Density of states near the Fermi level and distance to the site's neighbours of point defects in crystals that contain cobalt

The table lists the density of states near the Fermi level and distance to the site's neighbours of 7 point defects in crystals that contain cobalt, calculated with BEEF-vdW in VASP 6.6.1.

\begin{tabular}{lrrrr}
\hline
crystal & crystal structure & defect & DOS within 0.4 eV of the Fermi level (states/eV per atom) & mean distance to neighbours (Å) \\
\hline
AlCo2Si2 & P-3m1 & Ge-doped, cell of 45 atoms & 0.4 & 2.61 \\
Zr6In2Co & P-62m & 16.7\% Mg & 1.2 & 3.13 \\
CoSi2 & fluorite & Pt-doped, cell of 24 atoms & 0.4 & 2.40 \\
Co5NiS8 & F-43m & Au-doped, cell of 56 atoms & 0.7 & 2.39 \\
V3Co & Pm-3n & Cu-doped, cell of 32 atoms & 1.2 & 2.63 \\
CoPtO2 & R-3m & 25\% Ag & 0.3 & 2.14 \\
MnAlCo2 & Heusler & Ir-doped, cell of 32 atoms & 0.7 & 2.54 \\
\hline
\end{tabular}

Of all crystals in the table, Zr6In2Co with 16.7% Mg has the largest distance to the site's neighbours, at 3.13 Å. CoPtO2 with 25% Ag has the smallest, at 2.14 Å. A larger distance to the site's neighbours usually goes together with a higher density of states near the Fermi level in this table. The trend is broken by Ge-doped AlCo2Si2 and Au-doped Co5NiS8. With 2.61 Å, Ge-doped AlCo2Si2 has a larger distance to the site's neighbours than Au-doped Co5NiS8 with 2.39 Å, but the density of states near the Fermi level of Ge-doped AlCo2Si2 (0.4 states/eV per atom) is lower than that of Au-doped Co5NiS8 (0.7 states/eV per atom). For Ge-doped AlCo2Si2 and Cu-doped V3Co, the distance to the site's neighbours is nearly the same (2.61 Å, 2.63 Å), whereas the density of states near the Fermi level is 0.4 states/eV per atom for Ge-doped AlCo2Si2 and 1.2 states/eV per atom for Cu-doped V3Co.